PET-OMat-S calculations in UPET 0.3.1 gave the transverse speed of sound, elastic constant C13 and elastic constant C33 listed here for 8 crystals of space group P4mm.

\begin{tabular}{lrrr}
\hline
crystal & transverse speed of sound (km/s) & C13 (GPa) & C33 (GPa) \\
\hline
TiCoRuW & 2.66 & 192 & 302 \\
NbCr2MoN2 & 4.14 & 144 & 506 \\
TiAgRuW & 2.30 & 135 & 133 \\
TaInCoRu & 2.41 & 129 & 188 \\
Ni2Pd2SiGe & 2.46 & 128 & 296 \\
Co2NiAg & 2.50 & 126 & 178 \\
Al3NiAgIr & 2.62 & 118 & 160 \\
MnCo2Ni & 3.20 & 82 & 199 \\
\hline
\end{tabular}

Where the elastic constant C33 is higher, the transverse speed of sound is usually higher too. TaInCoRu and Al3NiAgIr are an exception. With 188 GPa against 160 GPa, TaInCoRu has the higher elastic constant C33, yet its transverse speed of sound of 2.41 km/s is lower than the 2.62 km/s of Al3NiAgIr.